Table of crystals of space group P4_32_12 with volume per atom and density

Here are 10 crystals of space group P4_32_12 with their volume per atom and density. These values come from PET-MAD-S 1.6 calculations run in UPET. Keep in mind that the mean atomic mass comes from the formula, not from the calculations.

| crystal | volume per atom (Å³) | mean atomic mass (u) | density (g/cm³) |
|---|---|---|---|
| SiO2 | 14.37 | 20.0 | 2.31 |
| Si | 18.35 | 28.1 | 2.54 |
| C | 5.62 | 12.0 | 3.55 |
| ZnP2 | 19.68 | 42.4 | 3.58 |
| TeS2 | 27.05 | 63.9 | 3.92 |
| GeO2 | 14.70 | 34.9 | 3.94 |
| TeSe2 | 31.07 | 95.2 | 5.09 |
| Ba3Ge2 | 34.01 | 111.5 | 5.44 |
| Ge | 20.85 | 72.6 | 5.79 |
| TeO2 | 14.99 | 53.2 | 5.89 |

As a rough rule, crystals with a higher density here also tend to have a higher mean atomic mass, though not in every case. For TeO2 and TeSe2, the density is 5.89 g/cm³ and 5.09 g/cm³, and the mean atomic mass is 53.2 u and 95.2 u. Here the crystal with the higher density has the lower mean atomic mass, against the tendency. The lower density of TeSe2 comes entirely from the room its atoms occupy. The volume per atom is 31.07 Å³, compared with 14.99 Å³ for TeO2, which outweighs the heavier atoms of TeSe2. In this set, TeO2 has the highest density, 5.89 g/cm³, and SiO2 the lowest, 2.31 g/cm³.